## Worked example: maximum zone-centre phonon frequency without LO shift, elastic constant C11 and elastic constant C12 of crystals that contain zinc

We look at 15 crystals that contain zinc. The table gives their maximum zone-centre phonon frequency without LO shift, elastic constant C11 and elastic constant C12. The values were calculated in MACE with MACE-MPA-0.

| crystal | max. phonon at Γ, no LO shift (cm⁻¹) | C11 (GPa) | C12 (GPa) |
|---|---|---|---|
| Ba2ZnSeO6 (Fm-3m) | 559 | 124.9 | 97 |
| Mg3Zn2CuO6 (P3m1) | 548 | 191.8 | 112 |
| MgZnCuO3 (P3m1) | 510 | 182.9 | 100 |
| MgZn4O5 (I-4) | 507 | 171.3 | 96 |
| Zn3Cu2O5 (R3m) | 502 | 186.3 | 112 |
| Zn3CdO4 (P4/mmm) | 495 | 221.9 | 99 |
| ZnPb2S3 (I4/mmm) | 330 | 55.5 | 27 |
| Zn4As2Se (P-6m2) | 304 | 78.5 | 46 |
| MnZnAlCu (P4mm) | 298 | 199.0 | 54 |
| YbZnS2 (R-3m) | 296 | 92.7 | 77 |
| SrZnAl2As (P3m1) | 267 | 59.7 | 29 |
| MgZnCdSe3 (P3m1) | 256 | 96.8 | 52 |
| Mn2ZnNi3 (P4/mmm) | 251 | 174.9 | 141 |
| ZnCo3Ni3Pd (P4mm) | 241 | 321.4 | 86 |
| Ti2ZnNi (P4/mmm) | 232 | 148.6 | 119 |

The maximum zone-centre phonon frequency without LO shift ranges from 232 cm⁻¹ for Ti2ZnNi to 559 cm⁻¹ for Ba2ZnSeO6. The elastic constant C12 and the maximum zone-centre phonon frequency without LO shift show no clear relation in this table. The mean maximum zone-centre phonon frequency without LO shift is 520 cm⁻¹ for the 6 crystals that contain oxygen. For the others it is 275 cm⁻¹. Whether all of these crystals can be made is not shown by calculations of this kind. Some exist only on paper.